# Calculated minimum optical phonon frequency and maximum zone-centre phonon frequency without LO shift of crystals of space group Cmmm

This table covers 11 crystals of space group Cmmm. For each of them it gives the minimum optical phonon frequency and maximum zone-centre phonon frequency without LO shift. The values come from PET-OMat-S calculations run in UPET 0.3.1.

| crystal | min. optical phonon at Γ (cm⁻¹) | max. phonon at Γ, no LO shift (cm⁻¹) |
|---|---|---|
| ZrSiO4 | 140 | 816 |
| NbV3O8 | -85 | 803 |
| ZrGeO4 | 100 | 753 |
| ZrSnO4 | 54 | 720 |
| ZrHfV2N4 | -121 | 657 |
| MoSeO4 | -228 | 643 |
| HfTi2CrN4 | 99 | 615 |
| Al3Ni2Ru | 150 | 382 |
| Y2AlGaCo8 | 75 | 374 |
| HfTi2Si3 | -49 | 362 |
| FeCoPt2 | 52 | 237 |

Al3Ni2Ru has the highest minimum optical phonon frequency of the table, 150 cm⁻¹. MoSeO4 has the lowest, -228 cm⁻¹. No clear tendency links the minimum optical phonon frequency to the maximum zone-centre phonon frequency without LO shift here. In the series ZrSiO4 140 cm⁻¹, ZrGeO4 100 cm⁻¹, ZrSnO4 54 cm⁻¹, one element moves down its group. The minimum optical phonon frequency falls at each step.

Negative entries in the phonon table stand for imaginary frequencies. An imaginary frequency means that the structure is not stable in this form.